# Point defects in crystals that contain nitrogen: maximum shift of a host atom and defect formation energy

The following table covers 18 point defects in crystals that contain nitrogen. The maximum shift of a host atom and defect formation energy given there were calculated in VASP with r2SCAN.

```
crystal,crystal structure,defect,max. shift of a host atom (Å),defect formation energy (eV)
TaNb2N3,P-6m2,"N interstitial, cell of 25 atoms",0.66,5.2
TiMoN2,P-3m1,"Ti vacancy, cell of 35 atoms",0.16,3.9
Hf5CN4,R-3m,"N vacancy (site 1 of 2), cell of 29 atoms",0.07,3.7
ScInN2,Pmc2_1,"In-on-Sc antisite, cell of 32 atoms",0.09,3.7
Ta2N,P-31m,"N vacancy (site 1 of 2), cell of 26 atoms",0.02,3.5
ScAlN2,R3m,"Al interstitial, cell of 29 atoms",0.26,3.2
Ge3N4,P31c,"N vacancy (site 4 of 4), cell of 27 atoms",0.08,3.0
Sc5GaN6,P-6m2,"N vacancy (site 4 of 4), cell of 35 atoms",0.12,2.8
B3PN2,P3m1,"P vacancy, cell of 23 atoms",0.21,2.5
BaC2S2N2,C2/c,"C vacancy, cell of 27 atoms",1.06,1.9
Ti3CN2,I4/mmm,"C vacancy, cell of 29 atoms",0.15,1.4
Zr2TaC2N,I4/mmm,"H interstitial, cell of 31 atoms",0.08,1.4
ZrHfNbN3,I4mm,"Nb vacancy, cell of 29 atoms",0.11,0.0
Zr2HfTiN4,R3m,"Zr-on-Ti antisite, cell of 32 atoms",0.06,0.0
Hf2Nb2PC2N,I4/mmm,"P vacancy, cell of 31 atoms",0.13,-0.4
TaW2N3,R32,"Ta vacancy, cell of 23 atoms",0.07,-0.5
Ti8N5,P-4m2,"C interstitial, cell of 27 atoms",2.90,-2.0
Ca6SiBiN2,Fm-3m,"Bi-on-Si antisite, cell of 40 atoms",0.05,-2.5
```

The maximum shift of a host atom ranges from 0.02 Å for the N vacancy in Ta2N to 2.90 Å for the C interstitial in Ti8N5. As far as this table shows, the defect formation energy gives no clear indication of the maximum shift of a host atom. The mean maximum shift of a host atom is 0.82 Å for the 4 crystals that contain titanium, against 0.21 Å for the rest. For clarity, the defects carry no charge, and the energies assume that atoms are exchanged with the pure elements.